Calculated elastic constant C33, elastic constant C12, Young's modulus and elastic constant C13 of crystals that contain mercury

The table lists the elastic constant C33, elastic constant C12, Young's modulus and elastic constant C13 of 8 crystals that contain mercury, all calculated with PBE+D3 in SIESTA.

```
crystal     structure  C33 (GPa)  C12 (GPa)  Young's modulus (GPa)  C13 (GPa)
MgHgI4          P-4m2         16        3.1                     13       10.0
Cd2HgTe3         P3m1         56       30.5                     29       26.4
MgHgS2          P-4m2         63       43.4                     40       54.4
HgCdTe2         P-4m2         64       32.1                     40       46.4
Mg2CdHg2S5      I-4m2         65       41.5                     40       54.1
CdHgS2          P-4m2         75       48.6                     40       64.0
Ba2ZnHgO4      P4/mmm         80       50.8                     44       19.3
MgHgS2            R3m         86       50.9                     40       43.6
```

Crystals with a higher elastic constant C33 mostly have a higher elastic constant C12 as well. The tendency does not hold for HgCdTe2 and MgHgS2 (P-4m2). The elastic constant C33 of HgCdTe2 is higher (64 GPa against 63 GPa), but its elastic constant C12 is lower (32.1 GPa against 43.4 GPa). A mean elastic constant C33 of 72 GPa holds for the 4 crystals that contain sulfur, against 54 GPa for the rest. Of all entries, MgHgS2 (R3m) shows the highest elastic constant C33 and MgHgI4 the lowest elastic constant C33.